The maximum atomic spin moment and gap between filled and empty levels of 7 point defects in crystals that contain lead follow. They were calculated with Quantum ESPRESSO 7.5, using PBE.

| crystal | crystal structure | defect | max. spin moment of an atom (μB) | gap between filled and empty levels (eV) |
|---|---|---|---|---|
| TiSnPb2O6 | I4mm | 8.33% F | 0.125 | 0.21 |
| La2PbS4 | I-42d | Sb-doped, cell of 28 atoms | 0.203 | 0.19 |
| SrTi2PbO6 | P4mm | 12.5% Bi | 0.178 | 0.16 |
| ZrTi2Pb3O9 | Cmm2 | Sb-doped, cell of 30 atoms | 0.103 | 0.09 |
| Ba2TiPbO6 | Fm-3m | 16.7% N | 0.629 | 0.00 |
| ZrTiPb2O6 | Pmm2 | 8.33% P | 0.373 | 0.00 |
| Ba2ZrPbO6 | P4/mmm | N-doped, cell of 40 atoms | 0.591 | 0.00 |

For the 3 crystals that contain zirconium, the gap between filled and empty levels averages 0.03 eV. The remaining crystals average 0.14 eV. In most cases a larger gap between filled and empty levels goes with a smaller maximum atomic spin moment. This is a tendency, not a law. Compare Sb-doped La2PbS4 and Sb-doped ZrTi2Pb3O9. The gap between filled and empty levels of Sb-doped La2PbS4 is larger: 0.19 eV against 0.09 eV. But its maximum atomic spin moment is larger: 0.203 μB against 0.103 μB.